Calculation record: maximum atomic spin moment and density of states near the Fermi level of point defects in crystals that contain nickel

Calculations with PBE in FLEUR gave the maximum atomic spin moment and density of states near the Fermi level of 7 point defects in crystals that contain nickel, which the table reports.

```
crystal	crystal structure	defect	max. spin moment of an atom (μB)	DOS within 0.4 eV of the Fermi level (states/eV per atom)
NiO	I4/mmm	25% Fe, +2.4% biaxial strain in the (001) plane	3.80	0.722
Fe5Ni4Pt	P2/m	25% Cu	2.74	0.760
Fe2Ni3Pt3	P4mm	16.7% Cu	3.14	0.942
Co3Ni2Cu	P-3m1	16.7% Fe	2.57	1.059
FeCo2Ni	Cmmm	12.5% Al	2.59	1.088
FeNi4Ru3	R-3m	25% Co	2.67	1.349
Ni3Pt	Cu3Au type	25% Ag	0.70	1.474
```

In most cases, a higher density of states near the Fermi level goes with a smaller maximum atomic spin moment. FeNi4Ru3 with 25% Co and Co3Ni2Cu with 16.7% Fe depart from this tendency. The density of states near the Fermi level of FeNi4Ru3 with 25% Co is higher (1.349 states/eV per atom against 1.059 states/eV per atom), but its maximum atomic spin moment is larger (2.67 μB against 2.57 μB). In the table, the density of states near the Fermi level of Ni3Pt with 25% Ag (1.474 states/eV per atom) is the highest, and that of NiO with 25% Fe (0.722 states/eV per atom) the lowest.